## Computed mean nearest-neighbour distance and formation energy of crystals of space group Pm

We calculate the mean nearest-neighbour distance and formation energy of 11 crystals of space group Pm with PBE, using VASP, and collect the results in the table below. The column for the mean atomic mass follows from each formula and needs no calculation.

```
crystal	mean atomic mass (u)	mean nearest-neighbour distance (Å)	formation energy (eV/atom)
Hf2Si3GeN8	44.71	1.81	-0.972
ScAlIn2N4	44.70	2.02	-0.649
Co2PdIrSi4	66.11	2.31	-0.582
Ni3Pt5Si7Ge	88.79	2.38	-0.581
NiPtRu2Si3Ge	76.60	2.42	-0.533
Ni4Si3Ge	48.96	2.30	-0.446
ScNbNi2	63.81	2.62	-0.297
ZnHg5Se5S	124.60	2.61	-0.260
In3SbAsP	95.35	2.66	-0.161
AlGaIn4Sb6	107.21	2.77	-0.126
In3B5As8	62.37	2.15	0.238
```

The mean nearest-neighbour distance and the mean atomic mass tend to move together: where the mean nearest-neighbour distance is larger, the mean atomic mass is usually higher too. A case that does not fit is the comparison of ScNbNi2 (mean nearest-neighbour distance 2.62 Å, mean atomic mass 63.81 u) with Ni3Pt5Si7Ge (mean nearest-neighbour distance 2.38 Å, mean atomic mass 88.79 u), where the larger mean nearest-neighbour distance is accompanied by a lower mean atomic mass. The mean nearest-neighbour distance is largest for AlGaIn4Sb6, at 2.77 Å, and smallest for Hf2Si3GeN8, at 1.81 Å.